## Minimum direct gaps for a set of crystals that contain tellurium

The minimum direct gaps listed here for 11 crystals that contain tellurium are calculated values. We obtained them with HSE06+D3(BJ) in VASP 6.6.1. Before these calculations, all structures had been relaxed with PBEsol. No calculation went into the mean atomic mass. It is derived from the formula of each crystal.

| crystal | mean atomic mass (u) | minimum direct gap (eV) |
|---|---|---|
| Mg4TeSe3 (Cm) | 58 | 3.0 |
| BeTe (zinc blende) | 68 | 4.5 |
| BeTe (wurtzite) | 68 | 3.6 |
| ZnBeTeSe (P3m1) | 70 | 2.4 |
| MgTe (zinc blende) | 76 | 3.3 |
| Zn4Te3Se (P3m1) | 90 | 1.6 |
| ZnCdTeSe (P3m1) | 96 | 0.8 |
| ZnTe (zinc blende) | 96 | 2.3 |
| Cu2HgSiTe4 (I-42m) | 108 | 0.8 |
| MgCd2HgTe4 (Cm) | 120 | 1.5 |
| CdHg2Te3 (Imm2) | 149 | 0.4 |

As a rule, the mean atomic mass is lower where the minimum direct gap is larger. This is a tendency, not a strict law. Compare BeTe (zinc blende) with Mg4TeSe3. Although BeTe (zinc blende) has the larger minimum direct gap (4.5 eV, against 3.0 eV), its mean atomic mass of 68 u is higher than the 58 u of Mg4TeSe3. Of the crystals in the table, 3 contain cadmium. Their minimum direct gap averages 0.9 eV, while the other crystals average 2.7 eV.